### Volume per atom, density and formation energy of crystals of space group Pm, calculated values

Using VASP at the r2SCAN level, I obtained the volume per atom, density and formation energy of 9 crystals of space group Pm, as listed below. The column of mean atomic mass needs no calculation, since the formula determines it.

| crystal | volume per atom (Å³) | density (g/cm³) | mean atomic mass (u) | formation energy (eV/atom) |
|---|---|---|---|---|
| AlGaB2N4 | 8.42 | 4.30 | 21.79 | -0.8634 |
| Ti2WSiO8 | 9.97 | 6.05 | 36.30 | -2.8560 |
| WSiC2 | 11.66 | 8.40 | 58.99 | 0.2540 |
| Ni3IrSi2Ge2 | 13.28 | 8.91 | 71.22 | -0.4225 |
| Pt7IrSi8 | 14.95 | 12.37 | 111.40 | -0.7169 |
| Pt8Si5Ge3 | 15.61 | 12.76 | 119.93 | -0.6095 |
| ZrHf2TiSi4 | 16.59 | 7.61 | 76.05 | -0.8560 |
| TaNbW2S8 | 18.59 | 6.68 | 74.83 | -0.7740 |
| Al5InSb2As4 | 25.86 | 4.24 | 66.08 | -0.4306 |

The density ranges from 4.24 g/cm³ for Al5InSb2As4 up to 12.76 g/cm³ for Pt8Si5Ge3. Crystals with a higher density mostly have a higher mean atomic mass as well. Not every pair follows this. For Ti2WSiO8 the density is 6.05 g/cm³ and for Al5InSb2As4 it is 4.24 g/cm³, so Ti2WSiO8 has the higher density, yet the mean atomic mass of Ti2WSiO8, 36.30 u, is lower than that of Al5InSb2As4, 66.08 u. Al5InSb2As4 is less dense than Ti2WSiO8 although its atoms are heavier, because they take up more room: 25.86 Å³ per atom against 9.97 Å³. The mean density is 9.35 g/cm³ among the 6 crystals that contain silicon and 5.07 g/cm³ among the others.